## Maximum shift of a host atom and density of states near the Fermi level of point defects in crystals that contain tellurium

The table lists maximum shift of a host atom and density of states near the Fermi level for 12 point defects in crystals that contain tellurium, calculated with PBE in VASP 6.6.1.

```json
[
  {"crystal": "CuTe2", "crystal structure": "Pa-3", "defect": "Cu-on-Te antisite, cell of 24 atoms", "max. shift of a host atom (Å)": 1.005, "DOS within 0.4 eV of the Fermi level (states/eV per atom)": 0.5},
  {"crystal": "IrTe2", "crystal structure": "Pa-3", "defect": "Ir vacancy, cell of 23 atoms", "max. shift of a host atom (Å)": 0.089, "DOS within 0.4 eV of the Fermi level (states/eV per atom)": 0.5},
  {"crystal": "GeSb2Te4", "crystal structure": "R-3m", "defect": "Sb vacancy, cell of 27 atoms", "max. shift of a host atom (Å)": 0.211, "DOS within 0.4 eV of the Fermi level (states/eV per atom)": 0.5},
  {"crystal": "GaIn2Te3", "crystal structure": "P-3m1", "defect": "N interstitial, cell of 25 atoms", "max. shift of a host atom (Å)": 0.905, "DOS within 0.4 eV of the Fermi level (states/eV per atom)": 0.4},
  {"crystal": "Pt2SnTe6", "crystal structure": "P-3m1", "defect": "Pt-on-Te antisite (site 2 of 3), cell of 36 atoms", "max. shift of a host atom (Å)": 0.516, "DOS within 0.4 eV of the Fermi level (states/eV per atom)": 0.4},
  {"crystal": "Pt3Te5Se", "crystal structure": "R3", "defect": "Te vacancy (site 2 of 3), cell of 35 atoms", "max. shift of a host atom (Å)": 0.107, "DOS within 0.4 eV of the Fermi level (states/eV per atom)": 0.4},
  {"crystal": "PtTe2", "crystal structure": "CdI2 type", "defect": "Te-on-Pt antisite, cell of 27 atoms", "max. shift of a host atom (Å)": 0.271, "DOS within 0.4 eV of the Fermi level (states/eV per atom)": 0.4},
  {"crystal": "PtTeSe", "crystal structure": "P3m1", "defect": "Se-on-Pt antisite, cell of 27 atoms", "max. shift of a host atom (Å)": 0.228, "DOS within 0.4 eV of the Fermi level (states/eV per atom)": 0.3},
  {"crystal": "ZrSnTe", "crystal structure": "P4/nmm", "defect": "Sn-on-Zr antisite, cell of 24 atoms", "max. shift of a host atom (Å)": 0.138, "DOS within 0.4 eV of the Fermi level (states/eV per atom)": 0.3},
  {"crystal": "CdSn2Te3", "crystal structure": "P-3m1", "defect": "Cd interstitial, cell of 25 atoms", "max. shift of a host atom (Å)": 1.306, "DOS within 0.4 eV of the Fermi level (states/eV per atom)": 0.3},
  {"crystal": "AgInTe2", "crystal structure": "R3m", "defect": "Te vacancy (next to 3 Ag and 1 In), cell of 27 atoms", "max. shift of a host atom (Å)": 0.926, "DOS within 0.4 eV of the Fermi level (states/eV per atom)": 0.1},
  {"crystal": "Bi2TeO2", "crystal structure": "I4/mmm", "defect": "Te-on-Bi antisite, cell of 25 atoms", "max. shift of a host atom (Å)": 0.152, "DOS within 0.4 eV of the Fermi level (states/eV per atom)": 0.1}
]
```

No clear connection between density of states near the Fermi level and maximum shift of a host atom is apparent here. Maximum shift of a host atom ranges from 0.089 Å for the Ir vacancy in IrTe2 to 1.306 Å for the Cd interstitial in CdSn2Te3.